In this experiment 12 crystals of space group Fd-3m were calculated with PBEsol in the unnamed code, and their mean nearest-neighbour distances are set out below. The mean atomic mass is fixed by the composition and is not an outcome of the calculations.

```
crystal   mean atomic mass (u)  mean nearest-neighbour distance (Å)
ScTaC2                   62.48                                 2.23
Sc2Zr2O7                 34.94                                 2.10
HfTe2                   144.56                                 2.87
AlIn                     70.90                                 3.04
Fe3N4                    31.94                                 1.80
InSn                    116.76                                 3.32
La2Zr2O7                 52.02                                 2.16
SnSe2                    92.22                                 2.71
Y2Zr2O7                  42.93                                 2.12
Sn2Bi2O7                 69.76                                 2.13
Sc2C                     33.97                                 2.27
ZnAl                     46.18                                 2.74
```

No crystal in the table exceeds InSn in mean nearest-neighbour distance (3.32 Å), and none falls below Fe3N4 (1.80 Å). On the whole, the mean atomic mass is higher where the mean nearest-neighbour distance is larger.

The tendency fails for Sc2C relative to Sn2Bi2O7: the mean nearest-neighbour distance is larger for Sc2C (2.27 Å, as against 2.13 Å), whereas the mean atomic mass is lower (33.97 u, as against 69.76 u). Another exception is found for ZnAl and ScTaC2. The mean nearest-neighbour distance of ZnAl (2.74 Å) is larger than that of ScTaC2 (2.23 Å), whereas the mean atomic mass of ZnAl, at 46.18 u, is lower than the 62.48 u obtained for ScTaC2. SnSe2 and ZnAl are close in mean nearest-neighbour distance, at 2.71 Å and 2.74 Å, yet distinctly apart in mean atomic mass, at 92.22 u and 46.18 u.